Calculated maximum zone-centre phonon frequency without LO shift and volume per atom for crystals of two elements

The maximum zone-centre phonon frequency without LO shift and volume per atom given below were computed for 9 crystals of two elements at the EAM level, with LAMMPS 22 Jul 2025 used for all runs.

| crystal | max. phonon at Γ, no LO shift (cm⁻¹) | volume per atom (Å³) |
|---|---|---|
| CoCu (Amm2) | 296.7 | 11.5 |
| Ta5W3 (Im-3m) | 194.4 | 17.0 |
| Co2Ag (CdI2 type) | 263.3 | 13.4 |
| Au5Pd3 (P4mm) | 175.3 | 16.1 |
| Ni3Pd2 (C2/m) | 258.4 | 12.7 |
| Ta5Mo3 (P4/mmm) | 206.3 | 17.0 |
| FeNi7 (C2/m) | 318.2 | 11.0 |
| Ag5Au3 (Pm) | 162.3 | 17.0 |
| FeAu3 (C2/m) | 184.9 | 15.5 |

A higher maximum zone-centre phonon frequency without LO shift mostly goes together with a smaller volume per atom in this table. A counterexample is given by Ta5W3 and Au5Pd3. Although Ta5W3 has the higher maximum zone-centre phonon frequency without LO shift (194.4 cm⁻¹ against 175.3 cm⁻¹), a larger volume per atom is obtained for it (17.0 Å³ against 16.1 Å³). In terms of maximum zone-centre phonon frequency without LO shift, FeNi7 comes out on top with 318.2 cm⁻¹, and Ag5Au3 at the bottom with 162.3 cm⁻¹. Of the crystals listed, 3 contain gold. Their mean maximum zone-centre phonon frequency without LO shift is 174.2 cm⁻¹, against 256.2 cm⁻¹ for the remainder.